This update covers 10 crystals of space group P3m1 that contain sulfur, with the elastic constant C44, longitudinal speed of sound and formation energy of each calculated with PET-OMAD-S+D3(BJ) in UPET 0.3.1.

| crystal | C44 (GPa) | longitudinal speed of sound (km/s) | formation energy (eV/atom) |
|---|---|---|---|
| Zn6TeSe3S2 | 24 | 4.5 | −0.61 |
| Zn2Cd4Se3S3 | 16 | 4.0 | −0.59 |
| Zn2Cd2TeS3 | 16 | 4.1 | −0.56 |
| MgZnHgS3 | 17 | 4.3 | −0.84 |
| MgCdHgS3 | 13 | 4.0 | −0.79 |
| MgBeHgS3 | 18 | 4.5 | −0.86 |
| Cd3Te2S | 12 | 3.4 | −0.36 |
| Cd6TeSe3S2 | 12 | 3.6 | −0.49 |
| MgZn5Te3S3 | 20 | 4.4 | −0.64 |
| Mg6TeSe3S2 | 11 | 4.6 | −1.19 |

On the whole, the formation energy goes down as the longitudinal speed of sound goes up, although some crystals may not fit the trend. Zn6TeSe3S2 and MgZnHgS3 go against this. The longitudinal speed of sound of Zn6TeSe3S2 is higher (4.5 km/s versus 4.3 km/s), but its formation energy, −0.61 eV/atom, is higher than the −0.84 eV/atom of MgZnHgS3. Splitting the table, we find a mean formation energy of −0.86 eV/atom for the 5 crystals that contain magnesium and −0.52 eV/atom for the others.